### Table of electron affinity and band gap for films with (11-20) faces

For 9 films with (11-20) faces, the electron affinity and band gap were calculated with PBE, using GPAW 26.7.0, and the results are collected in the following table.

| crystal | crystal structure | film | electron affinity (eV) | band gap (eV) |
|---|---|---|---|---|
| BaSrF4(11-20) | R-3m | 6.5 Å | 1.0 | 5.182 |
| CsKBr2(11-20) | R-3m | 9.9 Å | 1.7 | 3.794 |
| ScAlN2(11-20) | P3m1 | 6.7 Å | 2.2 | 2.188 |
| Al2GaSbAs2(11-20) | P3m1 | 4.2 Å | 3.7 | 1.671 |
| Ge(11-20) | P6_3/mmc | 8.1 Å, H-capped | 3.4 | 1.335 |
| Ga3AlAs4(11-20) | P3m1 | 10.1 Å | 3.9 | 1.261 |
| HgCdSe2(11-20) | P3m1 | 8.8 Å | 4.5 | 1.108 |
| SiSnC2(11-20) | R3m | 6.7 Å | 4.5 | 0.439 |
| B2SbP(11-20) | P3m1 | 8.7 Å | 4.5 | 0.368 |

As the band gap increases, the electron affinity mostly decreases. An exception is Al2GaSbAs2(11-20). Its band gap of 1.671 eV exceeds the 1.335 eV of Ge(11-20), but its electron affinity, 3.7 eV, is larger than that of Ge(11-20), 3.4 eV.